The table lists maximum atomic spin moment and volume per atom for 14 crystals that contain iron. All values were calculated with LDA in SIESTA.

```
crystal     structure  max. spin moment of an atom (μB)  volume per atom (Å³)
FeCo2Ni        P4/mmm                              2.38                10.152
NbFePb2O6      P4/mmm                              2.40                12.017
Cs2FeCl4       I4/mmm                              3.53                27.657
Fe3Ge      Cu3Au type                              2.02                11.178
FeAg        CsCl type                              2.71                13.897
FeP            I4/mmm                              1.21                11.963
FeSe        NiAs type                              1.78                14.581
FePd             R-3m                              2.84                12.844
FeO         rock salt                              3.58                 9.263
FeHgPd2O4        C2/m                              1.52                12.379
Fe4Co3Pt        Im-3m                              2.67                11.433
FeNi        CsCl type                              2.63                10.694
FeCo        CsCl type                              2.65                10.628
Hf2NbFeO8        Cmm2                              3.90                11.438
```

No clear link between maximum atomic spin moment and volume per atom appears here. Cs2FeCl4 and FeO match in maximum atomic spin moment (3.53 μB, 3.58 μB) but not in volume per atom (27.657 Å³, 9.263 Å³). At the top for maximum atomic spin moment stands Hf2NbFeO8, with 3.90 μB. At the bottom stands FeP, with 1.21 μB.